### Calculated minimum optical phonon frequency, maximum zone-centre phonon frequency without LO shift and mean nearest-neighbour distance of crystals that contain cobalt

The table lists the calculated minimum optical phonon frequency, maximum zone-centre phonon frequency without LO shift and mean nearest-neighbour distance of 14 crystals that contain cobalt, obtained with PBEsol in the unnamed code. Mean atomic mass is fixed by the formula and needs no calculation.

| crystal | min. optical phonon at Γ (cm⁻¹) | max. phonon at Γ, no LO shift (cm⁻¹) | mean atomic mass (u) | mean nearest-neighbour distance (Å) |
|---|---|---|---|---|
| LiGaCo2O4 (C2/m) | -88.9 | 543.4 | 32.3 | 1.931 |
| SrCoTeO (Cmcm) | 34.4 | 597.3 | 72.5 | 2.228 |
| Co3Ir2Si10 (R-3m) | 48.8 | 374.7 | 56.1 | 2.322 |
| Ba2CoCu2Se2O2 (I4/mmm) | 61.1 | 444.5 | 72.3 | 2.350 |
| Ga3Co2Ir (P4/mmm) | 84.2 | 271.4 | 86.5 | 2.493 |
| Mn4Co3Pt (P4/mmm) | 87.7 | 317.0 | 74.0 | 2.473 |
| NaCoTeO (R3m) | 97.1 | 367.2 | 56.4 | 2.272 |
| LaCo2B2 (I4/mmm) | 126.3 | 613.7 | 55.7 | 2.183 |
| MnCoPtGe (F-43m) | 126.9 | 232.0 | 95.4 | 2.580 |
| ZrCo3B2 (P6/mmm) | 148.6 | 676.8 | 48.3 | 2.167 |
| AlCo2Mo (P4/mmm) | 178.9 | 356.4 | 60.2 | 2.473 |
| Co4Si3Ge (R3) | 184.8 | 423.9 | 49.1 | 2.312 |
| MnCoIrSi (F-43m) | 202.8 | 289.5 | 83.5 | 2.508 |
| MnFe2Co (P4mm) | 206.1 | 307.3 | 56.4 | 2.408 |

Among these crystals the mean nearest-neighbour distance is largest for MnCoPtGe (2.580 Å) and smallest for LiGaCo2O4 (1.931 Å). A higher maximum zone-centre phonon frequency without LO shift tends to go with a smaller mean nearest-neighbour distance. Ba2CoCu2Se2O2 departs from this: its maximum zone-centre phonon frequency without LO shift is higher than that of NaCoTeO (444.5 cm⁻¹ against 367.2 cm⁻¹), yet its mean nearest-neighbour distance is larger (2.350 Å against 2.272 Å). The comparison of LaCo2B2 with LiGaCo2O4 also runs counter to the tendency. The maximum zone-centre phonon frequency without LO shift of LaCo2B2 is higher (613.7 cm⁻¹ against 543.4 cm⁻¹), while its mean nearest-neighbour distance (2.183 Å) is larger than that of LiGaCo2O4 (1.931 Å). The table reports imaginary phonon frequencies with a negative sign. A structure with such a frequency is not stable in the form considered.